Calculated ionisation energy and electron affinity of films that contain tellurium

Listed below are the ionisation energy and electron affinity of 11 films that contain tellurium, as calculated with PBE in VASP.

```json
[
  {"crystal": "TeO2(010)", "crystal structure": "P2_12_12_1", "film": "5.1 Å", "ionisation energy (eV)": 5.860, "electron affinity (eV)": 2.795},
  {"crystal": "Mg5TeSe3S(100)", "crystal structure": "Imm2", "film": "4.3 Å", "ionisation energy (eV)": 5.685, "electron affinity (eV)": 3.199},
  {"crystal": "ZnTe(110)", "crystal structure": "zinc blende", "film": "13.1 Å", "ionisation energy (eV)": 5.189, "electron affinity (eV)": 3.659},
  {"crystal": "Cd3Te2S(100)", "crystal structure": "I-4m2", "film": "4.5 Å", "ionisation energy (eV)": 5.347, "electron affinity (eV)": 3.738},
  {"crystal": "SnTe(110)", "crystal structure": "rock salt", "film": "9.0 Å", "ionisation energy (eV)": 4.521, "electron affinity (eV)": 3.947},
  {"crystal": "Ge5Te4S(010)", "crystal structure": "Cm", "film": "8.3 Å", "ionisation energy (eV)": 4.816, "electron affinity (eV)": 4.005},
  {"crystal": "Zn2Cd3TeSe4(010)", "crystal structure": "Cm", "film": "6.5 Å", "ionisation energy (eV)": 5.574, "electron affinity (eV)": 4.023},
  {"crystal": "LiInTe2(11-20)", "crystal structure": "P3m1", "film": "9.2 Å", "ionisation energy (eV)": 5.474, "electron affinity (eV)": 4.369},
  {"crystal": "Hg5Te3Se2(11-20)", "crystal structure": "R3m", "film": "9.2 Å", "ionisation energy (eV)": 5.122, "electron affinity (eV)": 4.469},
  {"crystal": "Zn2Cd2Hg2Te3S3(010)", "crystal structure": "–", "film": "9 Å, S at the surface", "ionisation energy (eV)": 5.443, "electron affinity (eV)": 4.801},
  {"crystal": "Sn2TeS3(110)", "crystal structure": "Imm2", "film": "16.3 Å", "ionisation energy (eV)": 5.450, "electron affinity (eV)": 5.433}
]
```

At the top end of the ionisation energy range stands TeO2(010) with 5.860 eV. The bottom end is SnTe(110) with 4.521 eV. As far as this table goes, ionisation energy does not follow electron affinity in any clear way. For SnTe(110) the electron affinity is 3.947 eV, for Zn2Cd3TeSe4(010) it is 4.023 eV, almost the same. The ionisation energy differs clearly, with 4.521 eV for SnTe(110) and 5.574 eV for Zn2Cd3TeSe4(010).